**A table of lattice parameter a, minimum direct gap and effective electron mass for crystals of space group Fm-3m that contain oxygen**

Each row is one of 9 crystals of space group Fm-3m that contain oxygen, and the columns give its lattice parameter a, minimum direct gap and effective electron mass as calculated with PBEsol using VASP.

```
crystal     a (Å)  minimum direct gap (eV)  electron mass (mₑ)
PbAsO3     7.9101                    1.164               0.240
Sr2SiGeO6  7.4611                    1.287               0.240
LuAl2BiO6  7.3986                    2.478               0.242
ScTaPb2O6  8.0930                    2.501               0.267
Li2NbBiO6  8.0235                    0.983               0.270
TiSnPb2O6  7.9967                    2.573               0.280
Ca6GeO8    9.3770                    2.756               0.409
BaCaHf2O6  8.2217                    3.562               0.471
Sr2ZrHfO6  8.2297                    3.463               0.477
```

Among these crystals, LuAl2BiO6 has the smallest lattice parameter a (7.3986 Å) and Ca6GeO8 the largest (9.3770 Å). There is a clear tendency in the table. Crystals whose effective electron mass is larger usually have a lattice parameter a that is larger. Not every pair follows this. For TiSnPb2O6 and ScTaPb2O6 the effective electron mass is 0.280 mₑ and 0.267 mₑ, and the lattice parameter a is 7.9967 Å and 8.0930 Å, so TiSnPb2O6 has the larger effective electron mass but the smaller lattice parameter a. These calculations say nothing about whether each crystal can actually be made. Some exist only on paper.